## A table of density and minimum optical phonon frequency for crystals of space group Imm2 that contain nitrogen

Calculated density and minimum optical phonon frequency are given for 7 crystals of space group Imm2 that contain nitrogen, using PET-OMAD-S+D3(BJ) as implemented in UPET 0.3.1.

```
crystal     density (g/cm³)  min. optical phonon at Γ (cm⁻¹)
Hf3Si3N8               8.01                            86.45
GaIn2N3                6.86                           100.00
YScGaN3                5.93                          -147.95
B4PN3                  2.31                          -188.80
YScAlN3                5.04                          -200.39
Al2In5As6N             5.44                            33.47
YScInN3                6.50                           129.21
```

Across the set, density spans 2.31 g/cm³ (B4PN3) to 8.01 g/cm³ (Hf3Si3N8). Where the density is higher, the minimum optical phonon frequency is usually higher too. An exception is Hf3Si3N8, whose density of 8.01 g/cm³ exceeds that of YScInN3 (6.50 g/cm³), yet whose minimum optical phonon frequency (86.45 cm⁻¹) is lower than that of YScInN3 (129.21 cm⁻¹). Replacing one element by its heavier group neighbour raises density each time: YScAlN3 5.04 g/cm³, YScGaN3 5.93 g/cm³, YScInN3 6.50 g/cm³.

Any negative frequency in this table represents an imaginary phonon mode. Such modes indicate that the structure is unstable in its present form.